# Maximum zone-centre phonon frequency without LO shift and effective hole mass for a set of crystals of space group R-3

The following table collects the calculated maximum zone-centre phonon frequency without LO shift and effective hole mass of 6 crystals of space group R-3. The calculations were carried out in the unnamed plane-wave code at the r2SCAN level.

\begin{tabular}{lrr}
\hline
crystal & max. phonon at Γ, no LO shift (cm⁻¹) & hole mass (mₑ) \\
\hline
MgSnSe3 & 245.5 & 0.7 \\
CaLa2SiO6 & 736.8 & 1.5 \\
MgTiSe3 & 301.6 & 0.4 \\
La2MgSiO6 & 772.0 & 1.8 \\
MgHfSe3 & 234.8 & 0.4 \\
In2CdSiO6 & 737.3 & 1.6 \\
\hline
\end{tabular}

Crystals with a higher maximum zone-centre phonon frequency without LO shift tend to have a larger effective hole mass as well. The tendency does not hold for MgTiSe3 and MgSnSe3. With a maximum zone-centre phonon frequency without LO shift of 301.6 cm⁻¹, MgTiSe3 exceeds MgSnSe3 (245.5 cm⁻¹), but the effective hole mass of MgTiSe3, 0.4 mₑ, is smaller than that of MgSnSe3, 0.7 mₑ. Whether each of these crystals can be synthesized is not decided by such calculations, and some are known only as computed structures.